# Sheets that contain fluorine, computed band gap and mean nearest-neighbour distance

The following table contains the band gap and mean nearest-neighbour distance of 7 sheets that contain fluorine. All values are calculated, using LDA in SIESTA 5.4.2.

```
crystal,form,band gap (eV),mean nearest-neighbour distance (Å)
PbF4,single layer,2.32,2.05
TlF,single layer,3.46,2.43
PbClF,single layer,3.28,2.65
InF,single layer,1.67,2.31
AgF,single layer,0.00,2.33
PbBrF,single layer,2.85,2.70
CdF2,"turned 180°, F over F",3.51,2.22
```

Comparing the band gap with the mean nearest-neighbour distance across the table reveals no clear pattern. Of the crystals in the table, CdF2 has the largest band gap (3.51 eV) and AgF the smallest (0.00 eV).